The values in the table below are the Fermi velocity and maximum atomic spin moment of 6 crystals of space group R-3m, calculated with revPBE using FLEUR. The geometries come from an earlier relaxation with PBEsol, not from these calculations. Unlike the other columns, the mean atomic mass was not calculated but simply taken from the formula.

| crystal | mean Fermi velocity (×10⁵ m/s) | mean atomic mass (u) | max. spin moment of an atom (μB) |
|---|---|---|---|
| FeCu | 3.8 | 60 | 2.306 |
| CoPd | 3.6 | 83 | 1.946 |
| FePt | 4.6 | 125 | 2.907 |
| LiNiO2 | 1.6 | 24 | 0.793 |
| FePd | 4.0 | 81 | 2.916 |
| FeCo | 2.9 | 57 | 2.493 |

The maximum atomic spin moment follows the Fermi velocity fairly well, in the sense that crystals whose Fermi velocity is higher mostly have a larger maximum atomic spin moment too. Not every pair fits, though. FeCu has a Fermi velocity of 3.8 ×10⁵ m/s and FeCo one of 2.9 ×10⁵ m/s, so FeCu is the one with the higher Fermi velocity, and still its maximum atomic spin moment of 2.306 μB is smaller than the 2.493 μB of FeCo.